Using rev-vdW-DF2 in VASP, we calculated the formation energy and density of 11 crystals of space group P3m1, and the results are collected in the table below. The figure for mean atomic mass is no product of the calculations: the formula fixes it.

\begin{tabular}{lrrr}
\hline
crystal & mean atomic mass (u) & formation energy (eV/atom) & density (g/cm³) \\
\hline
NbVSe2S2 & 61.0 & -0.94 & 5.23 \\
ScGe2SbS5 & 52.5 & -0.81 & 4.08 \\
TiSn4Se8S2 & 81.2 & -0.52 & 5.43 \\
PdWSeS3 & 77.6 & -0.41 & 6.76 \\
TaPtTe2Se2 & 131.5 & -0.39 & 8.78 \\
ReSnS4 & 72.2 & -0.33 & 5.83 \\
TiGe2SbTe5 & 105.9 & -0.23 & 6.25 \\
SiSbCl & 61.8 & -0.03 & 4.05 \\
W2Sn2Te7Se & 131.4 & -0.02 & 8.12 \\
RuBiCl & 115.2 & 0.09 & 8.23 \\
Re2Te3S & 131.2 & 0.10 & 9.45 \\
\hline
\end{tabular}

The density spans the range from 4.05 g/cm³ for SiSbCl to 9.45 g/cm³ for Re2Te3S. As a loose trend, the mean atomic mass is higher in those crystals whose density is higher.

One pair that breaks the pattern is NbVSe2S2 and SiSbCl. Although NbVSe2S2 has a higher density (5.23 g/cm³, compared with 4.05 g/cm³ for SiSbCl), its mean atomic mass is lower (61.0 u, compared with 61.8 u). Although its atoms are heavier, SiSbCl is less dense than NbVSe2S2. This comes down entirely to space: each atom in SiSbCl occupies 25.3 Å³, compared with 19.4 Å³ in NbVSe2S2. Those 4 crystals that contain tellurium come out at 8.15 g/cm³ for the mean density, and the remaining crystals at 5.66 g/cm³. Not all of these crystals have necessarily been made, and calculations like these cannot show whether they can be. Some exist only in theory.